Substitution energy, gap between filled and empty levels and change in volume per atom of selenium-doped crystals

For 18 selenium-doped crystals, the substitution energy, gap between filled and empty levels and change in volume per atom were calculated with rev-vdW-DF2 using VASP 6.6.1, and the results are given below.

```
crystal     crystal structure                      defect  substitution energy (eV)  gap between filled and empty levels (eV)  change in volume (%)
WMoTeS3                  P3m1  Se-doped, cell of 24 atoms                      0.58                                     0.537                   1.1
Mo2TeS3                  P3m1  Se-doped, cell of 24 atoms                     −0.98                                     0.432                  −1.1
WMoTe3S                  P3m1  Se-doped, cell of 24 atoms                     −0.67                                     0.441                  −1.0
SbSI                     Pnma  Se-doped, cell of 24 atoms                      1.68                                     0.000                  −1.6
GeSb2Te4                  R3m  Se-doped, cell of 28 atoms                     −0.13                                     0.186                  −0.9
SnSb2Te2S2                R3m  Se-doped, cell of 28 atoms                     −0.11                                     0.113                  −0.9
WMoTe4                  P-6m2  Se-doped, cell of 24 atoms                     −0.55                                     0.735                  −1.2
GeBiSbTe4                 R3m  Se-doped, cell of 28 atoms                     −0.21                                     0.366                  −0.9
GeSb2S4                   R3m  Se-doped, cell of 28 atoms                      0.09                                     0.267                   0.7
As5P                     Aem2  Se-doped, cell of 36 atoms                      0.15                                     0.000                  −0.4
WMo3S8                   Pmm2  Se-doped, cell of 24 atoms                      0.55                                     0.826                   1.0
Mo4Te5S3                 P3m1  Se-doped, cell of 36 atoms                     −0.70                                     0.033                  −0.8
BiSI                     Pnma  Se-doped, cell of 24 atoms                      1.83                                     0.138                  −1.7
Sb2Te3                   R-3m  Se-doped, cell of 35 atoms                     −0.15                                     0.084                  −0.8
GaS                  P6_3/mmc  Se-doped, cell of 32 atoms                      0.41                                     1.489                   1.0
WMoTe2S2                P-6m2  Se-doped, cell of 24 atoms                      0.37                                     0.000                   0.9
WTe2                 P6_3/mmc  Se-doped, cell of 24 atoms                     −0.65                                     0.788                  −1.1
Ge4SnTe4S                 R3m  Se-doped, cell of 30 atoms                     −0.24                                     0.578                  −1.0
```

Within this table, the substitution energy does not follow the gap between filled and empty levels in any clear way.

The energies listed are for neutral defects. The pure elements serve as the source and sink of exchanged atoms.